Listed below are the Fermi velocity and density of states near the Fermi level of 14 crystals of two elements, as obtained from calculations at the LDA level with SIESTA. It should be added that the mean atomic mass follows from the formula alone and is not an outcome of the calculations.

| crystal | mean Fermi velocity (×10⁵ m/s) | mean atomic mass (u) | DOS within 0.2 eV of the Fermi level (states/eV per atom) |
|---|---|---|---|
| NaAu (Fd-3m) | 7.993 | 110.0 | 0.294 |
| InP (WC type) | 8.983 | 72.9 | 0.471 |
| NbSe2 (CdI2 type) | 5.068 | 83.6 | 0.553 |
| WMo3 (P2/m) | 7.256 | 117.9 | 0.571 |
| ZrIr3 (Cu3Au type) | 5.395 | 167.0 | 0.662 |
| IrMo (WC type) | 5.907 | 144.1 | 0.754 |
| RhRu3 (Pmm2) | 5.284 | 101.5 | 0.852 |
| Ta2W (Fmmm) | 6.007 | 181.9 | 0.870 |
| CoPb (CsCl type) | 2.795 | 133.1 | 1.086 |
| CoCu (WC type) | 2.826 | 61.2 | 1.158 |
| TaPd (CsCl type) | 4.222 | 143.7 | 1.209 |
| TiNi (CsCl type) | 3.560 | 53.3 | 1.337 |
| TiMo (CsCl type) | 4.422 | 71.9 | 1.614 |
| NiPd3 (Cu3Au type) | 2.682 | 94.5 | 1.759 |

With a density of states near the Fermi level of 1.759 states/eV per atom, NiPd3 stands at the top of the set. NaAu stands at the bottom, with 0.294 states/eV per atom. The data suggest an inverse tendency: where the density of states near the Fermi level is higher, the Fermi velocity is usually lower. One departure from the trend concerns Ta2W and NbSe2. With 0.870 states/eV per atom against 0.553 states/eV per atom, Ta2W has the higher density of states near the Fermi level, but its Fermi velocity (6.007 ×10⁵ m/s) is higher than that of NbSe2 (5.068 ×10⁵ m/s).